Calculated net spin moment per atom and density of states near the Fermi level of crystals that contain boron

Set out below are the net spin moment per atom and density of states near the Fermi level of 6 crystals that contain boron. Every value was calculated with VASP 6.6.1, using optB88-vdW. Structural relaxation had been carried out in advance with PBEsol.

```
crystal        net moment per atom (μB)  DOS within 0.2 eV of the Fermi level (states/eV per atom)
FePt3B4 (Pm)                       0.09                                                      0.344
MnRhB2P2 (Pm)                      0.32                                                      0.384
FeNi3B4 (Pm)                       0.06                                                      0.419
TaMnB2 (Amm2)                      0.40                                                      0.556
MnB (Cmcm)                         0.81                                                      0.648
VMnB2 (Amm2)                       0.33                                                      0.700
```

The net spin moment per atom ranges from 0.06 μB for FeNi3B4 to 0.81 μB for MnB. Taken as a whole, the table shows the net spin moment per atom increasing with the density of states near the Fermi level, albeit not in every case. Compare FeNi3B4 with FePt3B4. With 0.419 states/eV per atom against 0.344 states/eV per atom, FeNi3B4 has a higher density of states near the Fermi level, yet its net spin moment per atom of 0.06 μB is smaller than the 0.09 μB of FePt3B4.